**Mean nearest-neighbour distance and surface energy computed for a set of films with (11-20) faces**

Listed below are 13 films with (11-20) faces with their mean nearest-neighbour distance and surface energy, all calculated with EAM using LAMMPS 22 Jul 2025.

```
crystal        crystal structure    film  mean nearest-neighbour distance (Å)  surface energy (J/m²)
CuAg(11-20)                 R-3m   4.1 Å                                2.616                  1.186
MgZr(11-20)                 R-3m   7.6 Å                                3.003                  1.430
ZrTi2(11-20)               P-6m2  11.7 Å                                2.832                  1.299
FeCu(11-20)                 R-3m   6.2 Å                                2.498                  1.704
NiPd(11-20)                 R-3m   5.4 Å                                2.517                  1.765
FeCoNi(11-20)               P3m1   3.7 Å                                2.445                  2.055
Ag(11-20)                    hcp   8.6 Å                                2.823                  1.010
AuPd(11-20)                 R-3m   7.2 Å                                2.701                  1.433
Ti(11-20)                 P6/mmm  11.4 Å                                2.728                  1.170
Re(11-20)                    hcp  11.0 Å                                2.698                  2.937
CoCuPt(11-20)               P3m1   4.0 Å                                2.505                  2.502
CoCu(11-20)              WC type   5.0 Å                                2.463                  1.970
Cu2Au(11-20)           CdI2 type   5.4 Å                                2.515                  1.606
```

MgZr(11-20) has the largest mean nearest-neighbour distance in the set, 3.003 Å, while FeCoNi(11-20) has the smallest mean nearest-neighbour distance, 2.445 Å. Most crystals with a larger mean nearest-neighbour distance show a lower surface energy. Re(11-20) and FeCu(11-20) are one exception to this tendency: Re(11-20) has the larger mean nearest-neighbour distance (2.698 Å against 2.498 Å), yet its surface energy is higher (2.937 J/m² against 1.704 J/m²). MgZr(11-20) and Ti(11-20) also depart from the tendency. Although MgZr(11-20) has the larger mean nearest-neighbour distance of the two (3.003 Å against 2.728 Å), its surface energy of 1.430 J/m² is higher than the 1.170 J/m² found for Ti(11-20). Although AuPd(11-20) and Re(11-20) are close in mean nearest-neighbour distance (2.701 Å against 2.698 Å), their surface energies are 1.433 J/m² and 2.937 J/m².